Here we have 6 films with (0001) faces that contain oxygen, and for each one the table lists the surface energy and maximum atomic spin moment, all calculated with PBEsol in Quantum ESPRESSO.

```
crystal,crystal structure,film,surface energy (J/m²),max. spin moment of an atom (μB)
VAlO3(0001),R-3,4.5 Å,1.663,1.247
V2O3(0001),R-3c,7.1 Å,1.870,1.275
TiNiO3(0001),R-3,13.6 Å,1.502,1.411
TiCoO3(0001),R-3,18.4 Å,0.900,2.392
Fe2O3(0001),R-3c,6.6 Å,1.348,2.990
Li2MnO2(0001),P-3m1,20.9 Å,0.474,4.145
```

Nothing in the table has a maximum atomic spin moment above that of Li2MnO2(0001), 4.145 μB, or below that of VAlO3(0001), 1.247 μB. Most of the time, the crystal with the larger maximum atomic spin moment is the one with the lower surface energy. Take V2O3(0001) and VAlO3(0001), though. The maximum atomic spin moment of V2O3(0001) is larger, 1.275 μB to 1.247 μB, but its surface energy, at 1.870 J/m², is higher than the 1.663 J/m² of VAlO3(0001).